Formation energy and volume per atom for a set of crystals of two elements

Calculations with PET-MAD-S 1.6, performed in UPET 0.3.1, provide the formation energy and volume per atom of the 17 crystals of two elements gathered in the following table.

| crystal | structure | formation energy (eV/atom) | volume per atom (Å³) |
|---|---|---|---|
| AlB2 | P6/mmm | −0.039 | 8.365 |
| AgAu3 | Pmm2 | −0.012 | 17.771 |
| WPb2 | P6_222 | 1.100 | 22.172 |
| Pd2Si | P-62m | −0.690 | 14.138 |
| PtIr3 | Imm2 | 0.124 | 14.580 |
| Mg2Sb3 | P-3m1 | −0.165 | 28.146 |
| TlBi | R-3m | 0.045 | 31.633 |
| GaSn11 | Cm | 0.135 | 26.707 |
| YRe2 | P6_3/mmc | −0.246 | 18.833 |
| ReGe2 | C2/m | 0.027 | 16.207 |
| PtS | P4_2/mmc | −0.568 | 18.632 |
| Si3C | P-3m1 | 0.876 | 16.617 |
| Pd2Pb3 | P-3m1 | −0.206 | 24.017 |
| BiSb | zinc blende | 0.354 | 45.035 |
| Au3Pd | C2/m | −0.068 | 17.066 |
| InCu2 | P6_3/mmc | 0.067 | 14.896 |
| TaRu2 | P6_422 | −0.133 | 15.357 |

Knowing the volume per atom of a crystal in this set says little about its formation energy. The highest formation energy in the table belongs to WPb2 (1.100 eV/atom), and the lowest to Pd2Si (−0.690 eV/atom). The 3 crystals that contain palladium have a mean formation energy of −0.321 eV/atom, compared with 0.112 eV/atom for the rest.